Below are the maximum shift of a host atom, outward shift of the neighbours and gap between filled and empty levels for 11 point defects in crystals that contain tellurium. All values are my own calculations, done with rev-vdW-DF2 in VASP 6.6.1.

| crystal | crystal structure | defect | max. shift of a host atom (Å) | mean outward shift of neighbours (Å) | gap between filled and empty levels (eV) |
|---|---|---|---|---|---|
| WMoTe3S | P3m1 | W vacancy, cell of 23 atoms | 0.36 | 0.0 | 0.00 |
| GeSb2Te2Se2 | R3m | Ge vacancy, cell of 27 atoms | 0.19 | -0.1 | 0.00 |
| MoTe2 | P6_3/mmc | Mo-on-Te antisite, cell of 24 atoms | 0.16 | -0.2 | 0.00 |
| Sb2TeSe2 | R3m | Sb vacancy (next to 3 Se and 3 Te), cell of 34 atoms | 0.12 | 0.0 | 0.00 |
| WMo3Te8 | Pmm2 | Te vacancy (site 3 of 4), cell of 23 atoms | 0.10 | -0.1 | 0.14 |
| W3MoTe8 | P-6m2 | W vacancy (site 2 of 2), cell of 35 atoms | 0.07 | -0.1 | 0.00 |
| WMo3Te6Se2 | Pm | Te-on-Se antisite (next to 1 Mo and 2 W), cell of 24 atoms | 0.05 | 0.0 | 0.70 |
| WMoTe3Se | P3m1 | Se-on-Te antisite (site 2 of 3), cell of 24 atoms | 0.04 | 0.0 | 0.57 |
| WMoTe2Se2 | P3m1 | Se-on-Te antisite (next to 3 Mo), cell of 24 atoms | 0.04 | 0.0 | 0.56 |
| WMoTe2S2 | P3m1 | Mo-on-W antisite, cell of 24 atoms | 0.01 | 0.0 | 0.18 |
| WMoTe4 | Pmma | Mo-on-W antisite, cell of 24 atoms | 0.00 | 0.0 | 0.75 |

Sorting by maximum shift of a host atom roughly reverses the order by gap between filled and empty levels, since larger maximum shifts of a host atom tend to come with smaller gaps between filled and empty levels. An exception is the Te-on-Se antisite in WMo3Te6Se2: its maximum shift of a host atom is larger than that of the Mo-on-W antisite in WMoTe2S2 (0.05 Å against 0.01 Å), yet its gap between filled and empty levels is larger (0.70 eV against 0.18 eV). Averaged over the 8 crystals that contain tungsten, the gap between filled and empty levels is 0.36 eV. For the rest it is 0.00 eV.